We calculated the band gap, ionisation energy and surface energy of 12 films that contain magnesium with PBE, running the calculations in Quantum ESPRESSO. The table gathers the results.

```
crystal             crystal structure    film  band gap (eV)  ionisation energy (eV)  surface energy (J/m²)
Mg2ZnO3(010)                     C2/m  13.6 Å           1.63                   5.162                  1.750
MgSiO3(001)                      Pnma   9.7 Å           3.41                   6.667                  1.226
SrMg2N2(11-20)                  P-3m1   3.6 Å           0.50                   3.132                  1.158
MgSb2O6(100)                 P4_2/mnm   7.1 Å           1.69                   8.152                  1.062
MgZn2CdO4(010)                     Cm   5.1 Å           1.50                   5.766                  0.899
MgSnO3(0001)                      R-3  14.3 Å           2.78                   6.101                  0.834
MgHf2IN3(110)                  P4/mmm   6.7 Å           0.53                   4.851                  0.602
MgH2(100)                      rutile  13.5 Å           3.39                   6.108                  0.544
Mg2SeS(11-20)                     R3m   6.2 Å           2.72                   5.938                  0.516
Mg2ZnHgTe4(11-20)                 R3m   9.1 Å           1.55                   5.415                  0.212
Mg2BeCd2Te5(11-20)                R3m   4.5 Å           2.47                   5.752                  0.172
CsMgCl3(11-20)               P6_3/mmc  14.9 Å           4.70                   6.778                  0.139
```

There is a tendency here, though not a strict law. A larger band gap generally goes with a higher ionisation energy. MgSnO3(0001) and MgSb2O6(100) run against this tendency. MgSnO3(0001) has the larger band gap of the two (2.78 eV and 1.69 eV), while its ionisation energy is lower (6.101 eV and 8.152 eV). Start by finding the ends of the range. MgSb2O6(100) has the highest ionisation energy in the table, 8.152 eV, and SrMg2N2(11-20) has the lowest ionisation energy, 3.132 eV.